Using VASP at the r2SCAN+rVV10 level, we computed the mean nearest-neighbour distance and density of states near the Fermi level of 14 crystals that contain tantalum. The table collects these results.

| crystal | mean nearest-neighbour distance (Å) | DOS within 0.2 eV of the Fermi level (states/eV per atom) |
|---|---|---|
| TaNbN2 (Pmmn) | 2.187 | 0.400 |
| Ta3C2 (R-3m) | 2.190 | 0.267 |
| TiTaS4 (P-3m1) | 2.444 | 0.351 |
| TaMoSe4 (P-6m2) | 2.564 | 0.403 |
| TiTaSe4 (P-3m1) | 2.573 | 0.413 |
| TaSe2 (P6_3/mmc) | 2.598 | 0.767 |
| TaSi2 (fluorite) | 2.603 | 0.623 |
| TaMo2Te4Se2 (P3m1) | 2.682 | 0.428 |
| TaRu (CsCl type) | 2.731 | 1.446 |
| TaRu3 (Cu3Au type) | 2.736 | 1.048 |
| Ta3Ru (Cmcm) | 2.773 | 0.455 |
| TiTaTe4 (P-3m1) | 2.781 | 0.552 |
| Ta6W (Fmmm) | 2.808 | 1.119 |
| ZrTaTe4 (P2/m) | 2.828 | 0.499 |

In most cases, the crystal with the higher density of states near the Fermi level also has the larger mean nearest-neighbour distance. A counterexample is found in TaRu and ZrTaTe4: 1.446 states/eV per atom against 0.499 states/eV per atom in density of states near the Fermi level, so TaRu has the higher density of states near the Fermi level, but 2.731 Å against 2.828 Å in mean nearest-neighbour distance, so its mean nearest-neighbour distance is smaller. A clean trend appears in TiTaS4 0.351 states/eV per atom, TiTaSe4 0.413 states/eV per atom, TiTaTe4 0.552 states/eV per atom: with each step down the group, the density of states near the Fermi level rises.